### Crystals that contain selenium: calculated density and formation energy

This table contains 17 crystals that contain selenium. Their density and formation energy were computed in VASP with PBE. Unlike the other columns, the mean atomic mass follows directly from the formula.

```
crystal               density (g/cm³)  formation energy (eV/atom)  mean atomic mass (u)
Mg2Hg4SeS5 (P3m1)                 5.7                     -0.5273                 90.85
Sn7Se5S2 (R-3m)                   5.7                     -0.4229                 92.14
Ta2Se5 (Cmmm)                     6.2                     -0.3813                108.11
ZnSn5Se5S (Pm)                    5.1                     -0.4282                 90.49
CaVSeO2 (Amm2)                    4.2                     -1.9493                 40.40
Mg3Zn2CdSe3S3 (Cm)                3.7                     -0.9852                 54.10
Hg2TeSe (P4/mmm)                  9.4                     -0.0136                151.94
CaOsSeO2 (P4/mmm)                 6.7                     -1.1182                 68.26
Rb8SeS3 (Pm-3m)                   2.9                     -1.0230                 71.57
MnCdSe2 (P3m1)                    4.9                     -0.5030                 81.32
Zn3Pb3Se4S2 (P4mm)                6.6                     -0.3887                 99.81
TlFe3Se3 (P6_3/m)                 6.9                     -0.2877                 86.98
SrCd3Se4 (Pm-3m)                  6.0                     -0.8072                 92.59
Mg2Zn2Cd2Se5S (P3m1)              4.4                     -0.8380                 69.26
Sn4Pb2Se5S (Cm)                   6.4                     -0.4706                109.68
Sr2CuWSe6 (Fm-3m)                 5.9                     -0.6572                 89.65
Ni3Se4 (C2/m)                     6.9                     -0.2819                 70.28
```

Crystals with a higher density tend to have a higher formation energy as well. Against the trend, a higher density is found for CaOsSeO2 than for ZnSn5Se5S (6.7 g/cm³ and 5.1 g/cm³), whereas the formation energy of CaOsSeO2 is lower: -1.1182 eV/atom, compared with -0.4282 eV/atom.